**Formation energies of crystals that contain copper**

The formation energies listed here for 8 crystals that contain copper are calculated values (PBEsol, Quantum ESPRESSO). The mean atomic mass is taken from the formula, not computed. Whether each of these crystals can actually be made is not settled by such calculations, and some are purely hypothetical.

| crystal | structure | mean atomic mass (u) | formation energy (eV/atom) |
|---|---|---|---|
| Mg2Cu3O5 | I-4m2 | 31.92 | -1.303 |
| ScCuSn2O6 | Pmm2 | 44.19 | -1.765 |
| GaInCu2O4 | P-3m1 | 46.95 | -1.235 |
| YVCu2Si4 | P4mm | 47.41 | -0.402 |
| Ti2CuMo | P4/mmm | 63.81 | -0.148 |
| ZrMnCu2 | P4mm | 68.31 | 0.071 |
| Cu3Pd3Sb2 | I-4m2 | 94.18 | -0.216 |
| In2Cu2Au | P3m1 | 110.74 | -0.092 |

The formation energy is highest for ZrMnCu2 (0.071 eV/atom) and lowest for ScCuSn2O6 (-1.765 eV/atom). Crystals with a higher mean atomic mass tend to have a higher formation energy. An exception: ScCuSn2O6 has a higher mean atomic mass than Mg2Cu3O5 (44.19 u against 31.92 u), yet its formation energy is lower (-1.765 eV/atom against -1.303 eV/atom). Mean formation energy: -1.434 eV/atom for the 3 crystals that contain oxygen, -0.157 eV/atom for the remaining ones.